Films that contain magnesium and their calculated ionisation energy and electron affinity

Below are calculated values of the ionisation energy and electron affinity for 14 films that contain magnesium, obtained with HSE06@PBE in GPAW. Each structure was first relaxed with PBE, and these calculations started from the result.

```
crystal	crystal structure	film	ionisation energy (eV)	electron affinity (eV)
Mg2Zn2ClF7(100)	–	13 Å, Cl at the surface	7.9	5.1
MgZnTe2(110)	Pmc2_1	3.9 Å	6.1	2.9
Mg2As2O7(110)	C2/m	10.3 Å	9.1	4.0
MgCdSe2(11-20)	P3m1	8.6 Å	6.7	3.8
MgZnF4(100)	P-42_1m	4.7 Å	10.9	3.8
MgHgS2(11-20)	R3m	6.2 Å	6.5	3.9
KMgSb(100)	P4/nmm	19.4 Å	4.0	2.4
Mg2CdHgTe4(010)	Cm	7.0 Å	5.9	3.6
MgCdSeS(11-20)	R3m	4.2 Å	6.9	3.4
Mg2PCl(11-20)	P3m1	9.9 Å	5.5	3.3
MgGeO3(0001)	R-3	4.6 Å	6.4	1.6
MgSiN2(11-20)	R3m	9.3 Å	5.7	2.8
MgCd2SeS2(11-20)	P3m1	4.2 Å	6.8	3.5
MgZnSe2(11-20)	P3m1	4.1 Å	6.8	3.1
```

Mg2Zn2ClF7(100) stands out with the largest electron affinity, 5.1 eV, whereas the smallest value, 1.6 eV, is found for MgGeO3(0001). The ionisation energy tends to follow the electron affinity, being higher for most crystals whose electron affinity is larger. MgHgS2(11-20) and MgCdSeS(11-20) go against this tendency: with an electron affinity of 3.9 eV, MgHgS2(11-20) exceeds MgCdSeS(11-20) (3.4 eV) in this respect, yet its ionisation energy, 6.5 eV, is lower than that of MgCdSeS(11-20), 6.9 eV.